**Net spin moment per atom and work function of films that contain titanium**

Listed below are 6 films that contain titanium together with their net spin moment per atom and work function. The values come from BLYP calculations performed in SIESTA. Before these calculations, all structures were relaxed with PBEsol.

```
crystal        crystal structure    film  net moment per atom (μB)  work function (eV)
Ti2Co(100)                I4/mmm  11.8 Å                     0.145               2.755
TiNbO4(100)                I-4m2   5.9 Å                     0.000               3.199
TiFeSb(110)         half-Heusler  10.4 Å                     0.249               3.432
TiMnRhGe(110)              F-43m  12.6 Å                     0.202               3.760
TiCu2Au(110)              P4/mmm   4.5 Å                     0.122               3.819
TiVO4(010)                  Cmmm  13.0 Å                     0.167               5.025
```

The net spin moment per atom is largest for TiFeSb(110) and smallest for TiNbO4(100), with values of 0.249 μB and 0.000 μB respectively. In this set of crystals, the work function shows no clear dependence on the net spin moment per atom.